## Elastic constant C33, density and volume per atom of crystals of space group P3m1

For 11 crystals of space group P3m1, elastic constant C33, density and volume per atom were calculated with RPBE using SIESTA 5.4.2. The results are listed below.

| crystal | C33 (GPa) | density (g/cm³) | volume per atom (Å³) |
|---|---|---|---|
| B2PN | 629.6 | 3.070 | 9.01 |
| CdGeN2 | 248.7 | 5.989 | 14.77 |
| MgGeN2 | 242.9 | 4.016 | 12.91 |
| Al2PN | 235.0 | 2.640 | 15.56 |
| BeCdSeS | 146.5 | 4.354 | 22.17 |
| AlGaInP3 | 140.3 | 3.602 | 23.40 |
| Al3SbAs2 | 118.3 | 3.679 | 26.52 |
| In2AsP | 99.8 | 4.780 | 29.14 |
| MgCd3Se2S2 | 74.4 | 4.318 | 28.05 |
| ZnCd2Te2S | 68.7 | 4.957 | 32.24 |
| CdHgSeS | 68.5 | 5.852 | 30.08 |

- At the top of the elastic constant C33 range is B2PN with 629.6 GPa. At the bottom is CdHgSeS with 68.5 GPa.
- Crystals with a higher elastic constant C33 mostly have a smaller volume per atom.
- CdGeN2 and MgGeN2 run against this tendency. CdGeN2 has the higher elastic constant C33, 248.7 GPa against 242.9 GPa, yet its volume per atom is larger: 14.77 Å³ against 12.91 Å³.
- The 4 entries that contain nitrogen have an average elastic constant C33 of 339.1 GPa, compared with 102.4 GPa for all other entries.

Densities calculated with RPBE are usually slightly too low, because the volumes come out slightly larger than measured.